# Minimum direct gap, lattice parameter a and density for crystals of space group I-42d

This table holds minimum direct gap, lattice parameter a and density of 9 crystals of space group I-42d. None of it is measured. I calculated everything with PBEsol+D3(BJ) in GPAW. The mean atomic mass follows from the formula alone.

| crystal | mean atomic mass (u) | minimum direct gap (eV) | a (Å) | density (g/cm³) |
|---|---|---|---|---|
| AlAuTe2 | 119.79 | 0.4 | 6.14 | 6.98 |
| AlAgTe2 | 97.51 | 1.2 | 6.20 | 5.63 |
| GaAgSe2 | 83.88 | 0.3 | 5.87 | 5.88 |
| AlAgSe2 | 73.20 | 1.2 | 5.86 | 5.20 |
| ZnSnP2 | 61.51 | 0.9 | 5.57 | 4.72 |
| MgSiAs2 | 50.56 | 1.0 | 5.90 | 3.70 |
| InAlN2 | 42.45 | 1.4 | 4.67 | 5.64 |
| GaAlP2 | 39.66 | 1.5 | 5.44 | 3.28 |
| MgSiP2 | 28.58 | 1.0 | 5.71 | 2.35 |

Of all entries, AlAgTe2 has the largest lattice parameter a (6.20 Å) and InAlN2 the smallest (4.67 Å). Crystals with a larger lattice parameter a mostly have a higher mean atomic mass too. Compare MgSiAs2 and AlAgSe2. The lattice parameter a of MgSiAs2 is larger (5.90 Å against 5.86 Å), but its mean atomic mass, 50.56 u, is lower than that of AlAgSe2, 73.20 u. I split the table: 3 crystals contain silver, with a mean lattice parameter a of 5.98 Å. The rest have a mean of 5.57 Å.